**Degree of spin polarisation near the Fermi level and maximum atomic spin moment, computed for crystals that contain palladium**

Here are 13 crystals that contain palladium, and for each one we've got the degree of spin polarisation near the Fermi level and maximum atomic spin moment, computed with WC using FLEUR. For the structures, we started from ones relaxed with r2SCAN.

```
crystal    structure  degree of spin polarisation (%)  max. spin moment of an atom (μB)
CrNiPdPt        P2/m                             39.9                              2.85
FePd       CsCl type                             84.5                              3.08
CoNiPdPt        P2/m                             71.3                              2.00
FeNiPdPt        P2/m                             63.0                              3.09
Mn2CoPd       P4/mmm                             58.0                              3.43
Co5Pd          P-3m1                             71.2                              1.79
FeCo2Pd       I4/mmm                             70.6                              2.79
Fe3Co2Pd       P-3m1                             74.0                              2.83
Fe3Pd3Pt2      P-4m2                             51.9                              3.09
MnNiPdPt        P2/m                             19.5                              3.81
MnPd       CsCl type                             51.9                              3.96
Fe2PdPt5      I4/mmm                             40.3                              3.27
MnCo5Pd2      I4/mmm                             59.3                              3.21
```

FePd has the highest degree of spin polarisation near the Fermi level here, 84.5 %. At the other end is MnNiPdPt, with 19.5 %. Maximum atomic spin moment and degree of spin polarisation near the Fermi level mostly pull in opposite directions in this table. Mn2CoPd and CrNiPdPt don't follow the trend. The maximum atomic spin moment of Mn2CoPd is 3.43 μB, that of CrNiPdPt 2.85 μB, yet Mn2CoPd has the higher degree of spin polarisation near the Fermi level: 58.0 % against 39.9 %. Of the crystals listed, 6 contain platinum. Their degree of spin polarisation near the Fermi level averages 47.6 %, against 67.1 % for the remaining ones. With maximum atomic spin moment at 2.85 μB and 2.83 μB, CrNiPdPt and Fe3Co2Pd are practically twins there, but not in degree of spin polarisation near the Fermi level, where they have 39.9 % and 74.0 %.